## Calculated minimum direct gap, ionisation energy and electron affinity, films that contain yttrium

Below are 9 films that contain yttrium with their minimum direct gap, ionisation energy and electron affinity. All values are calculated: LAK, run in VASP. Before computing the values, I relaxed the structures with PBEsol.

```json
[
  {"crystal": "YInN2(001)", "crystal structure": "I4_1/amd", "film": "9.3 Å", "minimum direct gap (eV)": 0.63, "ionisation energy (eV)": 3.8, "electron affinity (eV)": 3.47},
  {"crystal": "YHSe(11-20)", "crystal structure": "P-6m2", "film": "7.6 Å", "minimum direct gap (eV)": 2.17, "ionisation energy (eV)": 5.3, "electron affinity (eV)": 3.13},
  {"crystal": "YSc4N5(110)", "crystal structure": "I4/m", "film": "10.2 Å", "minimum direct gap (eV)": 1.11, "ionisation energy (eV)": 4.2, "electron affinity (eV)": 3.11},
  {"crystal": "Na2YBiS4(11-20)", "crystal structure": "–", "film": "8 Å, Y at the surface", "minimum direct gap (eV)": 3.27, "ionisation energy (eV)": 5.3, "electron affinity (eV)": 2.15},
  {"crystal": "YScIn2N4(010)", "crystal structure": "–", "film": "9 Å, Y at the surface", "minimum direct gap (eV)": 2.19, "ionisation energy (eV)": 3.6, "electron affinity (eV)": 1.90},
  {"crystal": "Y2ScAlO6(11-20)", "crystal structure": "P-6m2", "film": "7.0 Å", "minimum direct gap (eV)": 3.68, "ionisation energy (eV)": 5.4, "electron affinity (eV)": 1.74},
  {"crystal": "YAl2N3(110)", "crystal structure": "Cmc2_1", "film": "15.0 Å", "minimum direct gap (eV)": 2.35, "ionisation energy (eV)": 3.9, "electron affinity (eV)": 1.58},
  {"crystal": "YOF(0001)", "crystal structure": "R-3m", "film": "18.8 Å", "minimum direct gap (eV)": 5.40, "ionisation energy (eV)": 6.7, "electron affinity (eV)": 1.45},
  {"crystal": "LaYO3(11-20)", "crystal structure": "P3m1", "film": "7.6 Å", "minimum direct gap (eV)": 3.49, "ionisation energy (eV)": 4.4, "electron affinity (eV)": 1.19}
]
```

A larger electron affinity tends to go with a smaller minimum direct gap, though not in every case. Compare YHSe(11-20) and YSc4N5(110). The electron affinity of YHSe(11-20) is larger (3.13 eV against 3.11 eV), but its minimum direct gap, 2.17 eV, is larger than that of YSc4N5(110), 1.11 eV.